**Table of density and volume per atom for crystals that contain phosphorus**

We now look at 17 crystals that contain phosphorus. Their density and volume per atom, as given below, come from SevenNet-0 calculations carried out in SevenNet. We should keep in mind that the mean atomic mass comes from the formula alone, not from the calculations.

```
crystal    structure  density (g/cm³)  mean atomic mass (u)  volume per atom (Å³)
PdPtPI          P3m1              9.6                114.84                  19.9
In3As2P         P3m1              5.1                 87.55                  28.4
Ba8P4H2O      I4/mmm              4.5                 82.70                  30.2
TaPO          P2_1/c              8.7                 75.97                  14.5
GaIn2P3        I-4m2              4.4                 65.38                  24.4
K3Ag3P2         Pmmm              2.9                 62.86                  36.2
Ta2Co12P7        P-6              8.9                 61.23                  11.4
Y4PClO4         C2/m              4.5                 48.60                  18.0
Al4As3P        Pm-3m              4.2                 45.46                  18.1
CoP             Pnma              6.5                 44.95                  11.5
AlGa2P3           Cm              3.4                 43.23                  20.9
MnCoP4          P2/m              5.0                 39.63                  13.1
AlP        NiAs type              2.9                 28.98                  16.6
GaPO4         C222_1              3.0                 27.45                  15.1
AlPO4        P-42_1m              4.1                 20.33                   8.2
Mg2P2O7         C2/m              3.1                 20.23                  11.0
Li3P           Fm-3m              1.6                 12.95                  13.2
```

Crystals with a larger volume per atom mostly have a higher mean atomic mass as well, although this is a tendency rather than a strict rule. Not every pair follows this. Although AlGa2P3 has a larger volume per atom than TaPO (20.9 Å³ against 14.5 Å³), its mean atomic mass is lower (43.23 u against 75.97 u). For the 3 crystals that contain cobalt, the mean volume per atom comes to 12.0 Å³. The remaining crystals average 19.6 Å³.